Using the unnamed code with r2SCAN, the minimum optical phonon frequency and mean nearest-neighbour distance were calculated for 13 crystals that contain cobalt. The table below shows what came out.

```
crystal         structure  min. optical phonon at Γ (cm⁻¹)  mean nearest-neighbour distance (Å)
LuCo2         cubic Laves                            123.0                                 2.64
LiCo2Ge           Heusler                            242.0                                 2.40
TiCo6W              P-6m2                            131.0                                 2.44
Al2CoAg            P4/mmm                             91.9                                 2.55
CoSe            NiAs type                            105.7                                 2.44
Al2CoO4            spinel                            200.7                                 1.92
Nb5Co4W            P4/mmm                             33.1                                 2.66
Al2Co        antifluorite                            278.7                                 2.43
Li2CdCo6Si3          Cmmm                            127.6                                 2.37
CoCuAgSn             Pmmm                             74.2                                 2.64
Al4CoNi3           P4/mmm                            160.4                                 2.47
CdCo6Cu2Si3          Cmmm                            131.9                                 2.36
Co2Sn3Pb             Fmm2                             87.8                                 2.72
```

As a rule, crystals with a larger mean nearest-neighbour distance have a lower minimum optical phonon frequency, though the rule does not hold in every case. One exception is given by Al2Co and CdCo6Cu2Si3, with values of mean nearest-neighbour distance of 2.43 Å and 2.36 Å and values of minimum optical phonon frequency of 278.7 cm⁻¹ and 131.9 cm⁻¹. Here the crystal with the larger mean nearest-neighbour distance, Al2Co, has the higher minimum optical phonon frequency.